Using GPAW with local orbitals with PBEsol, the surface energy, net spin moment per atom, density of states near the Fermi level and work function were calculated for 6 films with (110) faces, and the results are gathered in the table.

| crystal | crystal structure | film | surface energy (J/m²) | net moment per atom (μB) | DOS within 0.2 eV of the Fermi level (states/eV per atom) | work function (eV) |
|---|---|---|---|---|---|---|
| CoSi2(110) | P4/mmm | 5.7 Å | 1.6 | 0.000 | 0.4 | 4.7 |
| Al2CoCu(110) | P4/mmm | 10.1 Å | 1.8 | 0.078 | 0.5 | 4.8 |
| MnCo2Si(110) | Heusler | 3.9 Å | 2.7 | 1.104 | 0.9 | 4.7 |
| MnZn(110) | CsCl type | 8.3 Å | 1.9 | 1.573 | 0.9 | 4.8 |
| Fe3Sn(110) | Fm-3m | 6.3 Å | 2.2 | 1.799 | 1.0 | 4.5 |
| FeCo(110) | CsCl type | 5.9 Å | 3.3 | 2.244 | 0.7 | 4.1 |

There is a general trend for the net spin moment per atom to be larger where the surface energy is higher. Still, there are departures from the trend, such as MnCo2Si(110) and MnZn(110). Here MnCo2Si(110) has the higher surface energy, at 2.7 J/m² against 1.9 J/m², while its net spin moment per atom is smaller, at 1.104 μB against 1.573 μB.